**Fermi velocity and mean nearest-neighbour distance of crystals of space group P-6m2**

This table covers 8 crystals of space group P-6m2. Listed are Fermi velocity and mean nearest-neighbour distance, calculated at the RPBE level with Quantum ESPRESSO 7.5.

| crystal | mean Fermi velocity (×10⁵ m/s) | mean nearest-neighbour distance (Å) |
|---|---|---|
| WMoN2 | 5.93 | 2.19 |
| IrRu3 | 5.70 | 2.67 |
| Cd2BiCl | 4.60 | 2.98 |
| VWN2 | 4.11 | 2.14 |
| IrMo3 | 3.92 | 2.77 |
| TaNbC2 | 3.37 | 2.28 |
| TaNbP2 | 3.33 | 2.55 |
| Pt3Ir | 2.91 | 2.78 |

Fermi velocity is highest for WMoN2 (5.93 ×10⁵ m/s) and lowest for Pt3Ir (2.91 ×10⁵ m/s). The data show no consistent pattern between Fermi velocity and mean nearest-neighbour distance.